### Mean nearest-neighbour distance, density of states near the Fermi level and net spin moment per atom calculated for films with (11-20) faces

The table contains 9 films with (11-20) faces together with their mean nearest-neighbour distance, density of states near the Fermi level and net spin moment per atom, which were calculated with PBEsol in VASP.

| crystal | crystal structure | film | mean nearest-neighbour distance (Å) | DOS within 0.2 eV of the Fermi level (states/eV per atom) | net moment per atom (μB) |
|---|---|---|---|---|---|
| KTiSe2(11-20) | R3m | 5.6 Å | 2.66 | 0.45 | 0.04 |
| CrAgTe2(11-20) | P-3m1 | 4.2 Å | 2.68 | 0.51 | 0.75 |
| MnCrTe2(11-20) | P-3m1 | 6.1 Å | 2.66 | 0.64 | 1.83 |
| FeMo2(11-20) | CdI2 type | 8.7 Å | 2.58 | 0.93 | 0.80 |
| CoCu(11-20) | R-3m | 8.6 Å | 2.38 | 1.05 | 0.82 |
| YTiC(11-20) | – | 7 Å, Ti at the surface | 2.12 | 1.13 | 0.17 |
| CoPt(11-20) | R-3m | 9.3 Å | 2.52 | 1.25 | 1.12 |
| CoPd(11-20) | WC type | 7.9 Å | 2.42 | 1.25 | 1.13 |
| NiPd(11-20) | WC type | 6.6 Å | 2.43 | 1.62 | 0.52 |

CrAgTe2(11-20) had the largest mean nearest-neighbour distance of all the crystals, 2.68 Å, whereas the mean nearest-neighbour distance of YTiC(11-20) was the smallest, 2.12 Å. When the crystals were compared, those with a higher density of states near the Fermi level mostly had a smaller mean nearest-neighbour distance. An exception to this was NiPd(11-20): its density of states near the Fermi level (1.62 states/eV per atom) was higher than that of YTiC(11-20) (1.13 states/eV per atom), but its mean nearest-neighbour distance (2.43 Å) was larger than that of YTiC(11-20) (2.12 Å).